**Point defects in crystals that contain mercury: distance to the site's neighbours and change in volume per atom**

The calculations used PBEsol as implemented in VASP. They were carried out for 13 point defects in crystals that contain mercury. The table gives the resulting distance to the site's neighbours and change in volume per atom.

| crystal | crystal structure | defect | mean distance to neighbours (Å) | change in volume (%) |
|---|---|---|---|---|
| Cd3HgSe2S2 | P3m1 | Ga-doped, cell of 32 atoms | 2.4786 | -0.32 |
| HgTe | zinc blende | Cu-doped, cell of 32 atoms | 2.5516 | -2.58 |
| CuAgHgSnTe4 | I-4 | Pd-doped, cell of 40 atoms | 2.5848 | 0.33 |
| Zn2HgTe2Se | P3m1 | Mn-doped, cell of 24 atoms | 2.6112 | 0.33 |
| HgCdSe2 | P3m1 | 25% In | 2.6557 | 1.66 |
| ZnCd2HgTe4 | P3m1 | Sb-doped, cell of 32 atoms | 2.6820 | -0.42 |
| Hg2AsI | R3m | 14.3% Se | 2.7020 | 0.72 |
| HgCdTe2 | P3m1 | Li-doped, cell of 36 atoms | 2.7103 | -1.41 |
| MgHg4Te5 | I-4m2 | 20% Sb | 2.7725 | -1.16 |
| Cd2Hg5Te7 | R3m | 20% In | 2.8849 | 2.35 |
| HgPd | P4/mmm | 5% Au | 2.9196 | 0.59 |
| HgS | zinc blende | Br-doped, cell of 32 atoms | 2.9304 | 2.43 |
| K4HgP2 | R-3m | Na-doped, cell of 28 atoms | 3.5569 | -1.58 |

The change in volume per atom and the distance to the site's neighbours show no clear relation in this table. The largest change in volume per atom in the table belongs to Br-doped HgS, with 2.43 %. The smallest belongs to Cu-doped HgTe, with -2.58 %.